Below are the Poisson's ratio, mean nearest-neighbour distance and longitudinal speed of sound of 8 crystals of space group P4/mmm. The values come from r2SCAN calculations done in the unnamed code, not from measurement.

| crystal | Poisson's ratio | mean nearest-neighbour distance (Å) | longitudinal speed of sound (km/s) |
|---|---|---|---|
| CsRbBr2 | 0.26 | 3.636 | 2.627 |
| GeSnPb2Se4 | 0.25 | 3.013 | 3.722 |
| PbSnS2 | 0.27 | 2.949 | 3.996 |
| Al4GaIr5 | 0.31 | 2.596 | 5.284 |
| SrCaO2 | 0.23 | 2.497 | 6.759 |
| NiCu | 0.34 | 2.469 | 5.572 |
| FeSi2 | 0.21 | 2.340 | 8.832 |
| MgZr2IN3 | 0.29 | 2.297 | 5.706 |

- At the top of the range in longitudinal speed of sound sits FeSi2 with 8.832 km/s, and at the bottom CsRbBr2 with 2.627 km/s.
- In most cases, the crystal with the higher longitudinal speed of sound has the smaller mean nearest-neighbour distance.
- Compare SrCaO2 and NiCu: SrCaO2 has a higher longitudinal speed of sound, 6.759 km/s against 5.572 km/s, and still its mean nearest-neighbour distance of 2.497 Å is larger than the 2.469 Å of NiCu.